A table of crystals of space group R-3m with density of states near the Fermi level, density and mean nearest-neighbour distance

This table lists 7 crystals of space group R-3m. For each one it gives the density of states near the Fermi level, density and mean nearest-neighbour distance. All values were calculated with r2SCAN in GPAW.

```
crystal   DOS within 0.2 eV of the Fermi level (states/eV per atom)  density (g/cm³)  mean nearest-neighbour distance (Å)
MoB3                                                           0.11            5.829                                 1.87
ZrTiN2                                                         0.39            6.429                                 2.19
HfMoC2                                                         0.30           10.967                                 2.23
Al2Cu5Pt                                                       0.25            9.279                                 2.48
MgPd                                                           0.35            6.627                                 2.71
InAgSe2                                                        0.21            7.013                                 2.80
Cd                                                             0.33            8.585                                 3.04
```

Which crystal has the highest density of states near the Fermi level? That's ZrTiN2, at 0.39 states/eV per atom. The lowest belongs to MoB3, at 0.11 states/eV per atom. What about the mean nearest-neighbour distance and the density of states near the Fermi level? In this table I don't see a clear link between them.